The table below gives the Fermi velocity, mean nearest-neighbour distance and density of states near the Fermi level for 11 crystals of space group R-3m, all of them calculated with r2SCAN in VASP 6.6.1.

\begin{tabular}{lrrr}
\hline
crystal & mean Fermi velocity (×10⁵ m/s) & mean nearest-neighbour distance (Å) & DOS within 0.2 eV of the Fermi level (states/eV per atom) \\
\hline
Y2Si & 2.8 & 2.8439 & 0.9 \\
FeW3 & 5.3 & 2.6661 & 0.6 \\
MgCd & 12.8 & 3.0385 & 0.4 \\
MgHf & 4.0 & 3.0536 & 0.6 \\
GaAlSb2 & 8.9 & 2.8606 & 0.5 \\
Al3Pt & 7.7 & 2.6390 & 0.3 \\
Cu2SbBr & 7.2 & 2.6897 & 0.3 \\
GaInP2 & 6.9 & 2.6176 & 0.5 \\
GaAgTe2 & 6.4 & 2.8932 & 0.5 \\
Mg & 10.5 & 3.1617 & 0.4 \\
Pd & 2.3 & 2.7573 & 2.3 \\
\hline
\end{tabular}

Knowing the Fermi velocity of a crystal here gives no clear indication of its mean nearest-neighbour distance. At 3.1617 Å, the mean nearest-neighbour distance of Mg is the largest in the table. The smallest mean nearest-neighbour distance, 2.6176 Å, belongs to GaInP2.